Silicon vacancies: density of states near the Fermi level, outward shift of the neighbours and maximum shift of a host atom

The table below gives the density of states near the Fermi level, outward shift of the neighbours and maximum shift of a host atom of 6 silicon vacancies, calculated with LDA in CP2K 2026.2.

```
crystal     crystal structure                                                defect  DOS within 0.4 eV of the Fermi level (states/eV per atom)  mean outward shift of neighbours (Å)  max. shift of a host atom (Å)
Si5Ge2SnC4                 Cm            Si vacancy (site 2 of 5), cell of 23 atoms                                                       0.15                                  −0.5                           1.86
Si3Ge4Sn                 P3m1            Si vacancy (site 1 of 3), cell of 31 atoms                                                       0.16                                  −0.1                           0.45
Si2GeC                 P6_3mc            Si vacancy (3-fold site), cell of 31 atoms                                                       0.17                                   0.1                           1.87
Si3Sn                   P-6m2  Si vacancy (next to 1 Si and 3 Sn), cell of 31 atoms                                                       0.19                                  −0.3                           0.48
CoNi3Si8                Pm-3m                          Si vacancy, cell of 23 atoms                                                       0.25                                   0.0                           0.08
CoSi2                fluorite                          Si vacancy, cell of 23 atoms                                                       0.43                                   0.0                           0.01
```

A higher density of states near the Fermi level usually goes with a smaller maximum shift of a host atom in this table. This is a tendency, and it has exceptions. The tendency does not hold everywhere. Take the Si vacancy in Si2GeC and the Si vacancy in Si5Ge2SnC4: the Si vacancy in Si2GeC has the higher density of states near the Fermi level, 0.17 states/eV per atom against 0.15 states/eV per atom, but its maximum shift of a host atom of 1.87 Å is larger than the 1.86 Å of the Si vacancy in Si5Ge2SnC4. The highest density of states near the Fermi level in the table belongs to the Si vacancy in CoSi2, at 0.43 states/eV per atom, and the lowest to the Si vacancy in Si5Ge2SnC4, at 0.15 states/eV per atom.